SIESTA was used to calculate the formation energy, minimum direct gap and mean nearest-neighbour distance of 9 crystals of space group Pm with vdW-DF-C09, and the results were entered in the table.

```
crystal     formation energy (eV/atom)  minimum direct gap (eV)  mean nearest-neighbour distance (Å)
ScSb3Te5Se                      −0.455                     0.54                                 2.90
MoTeSe                          −0.409                     0.83                                 2.62
TaSbO5                          −2.012                     1.41                                 1.94
TaNb2SbO10                      −2.438                     1.56                                 1.91
Ge5SnN8                         −0.173                     1.20                                 1.87
HfGe5N8                         −0.489                     1.38                                 1.87
Ta3VO10                         −2.878                     1.56                                 1.85
TaNb2VO10                       −2.804                     1.67                                 1.83
WMoO6                           −2.184                     2.14                                 1.79
```

ScSb3Te5Se showed the largest mean nearest-neighbour distance in the table (2.90 Å), while the smallest mean nearest-neighbour distance, 1.79 Å, was found for WMoO6. Crystals with a larger mean nearest-neighbour distance tended to have a smaller minimum direct gap. An exception was TaSbO5: its mean nearest-neighbour distance of 1.94 Å was larger than the 1.87 Å of Ge5SnN8, yet its minimum direct gap, 1.41 eV, was larger than that of Ge5SnN8, 1.20 eV.